# Calculated volume per atom and band gap of crystals that contain selenium

Table 1 lists the volume per atom and band gap of 9 crystals that contain selenium, calculated at the r2SCAN level with VASP.

| crystal | structure | volume per atom (Å³) | band gap (eV) |
|---|---|---|---|
| AlCd2AgSe4 | Amm2 | 27.113 | 0.000 |
| SrSe | CsCl type | 27.593 | 1.847 |
| Rh3IrSb4Se4 | R3 | 20.101 | 0.835 |
| GaInCuAgSe4 | I-4 | 24.718 | 0.314 |
| Sn5Se3S2 | C2/m | 26.124 | 0.000 |
| NbAg3Te3Se | R3m | 32.148 | 1.162 |
| ZrWSn2Se4S4 | P2 | 25.240 | 0.000 |
| Hg7Se3S4 | R3m | 27.642 | 0.000 |
| InCd2AgSe4 | I-42m | 28.495 | 0.646 |

Among the crystals listed, the largest volume per atom is found for NbAg3Te3Se, at 32.148 Å³, while Rh3IrSb4Se4 has the smallest, at 20.101 Å³. In the present data, volume per atom and band gap vary largely independently of each other. Although their volumes per atom are almost equal, 27.113 Å³ for AlCd2AgSe4 and 27.593 Å³ for SrSe, the band gaps differ markedly: 0.000 eV against 1.847 eV. A mean volume per atom of 28.119 Å³ is found for the 4 crystals that contain silver, and one of 25.340 Å³ for all others.

Not all of these crystals are necessarily accessible, since calculations of this kind do not address whether they can be made, and some exist only on paper.